The table lists the mean nearest-neighbour distance and minimum optical phonon frequency of 6 crystals that contain magnesium, calculated with LAK in VASP 6.6.1.

```
crystal	mean nearest-neighbour distance (Å)	min. optical phonon at Γ (cm⁻¹)
Mg3Pd (Cu3Au type)	2.97	116.1
Mg2Sn (antifluorite)	2.96	189.3
Mg3Sb2 (P-3m1)	2.91	74.6
Mg3Ag2Se4 (P-43m)	2.67	-48.5
MgSnN2 (P3m1)	2.05	142.2
MgGeN2 (P3m1)	1.89	172.0
```

The minimum optical phonon frequency ranges from -48.5 cm⁻¹ for Mg3Ag2Se4 to 189.3 cm⁻¹ for Mg2Sn. Sorting by the minimum optical phonon frequency leaves the mean nearest-neighbour distance without a clear pattern.

Negative entries among the phonon frequencies correspond to imaginary modes. A structure with an imaginary frequency is not stable in its present form.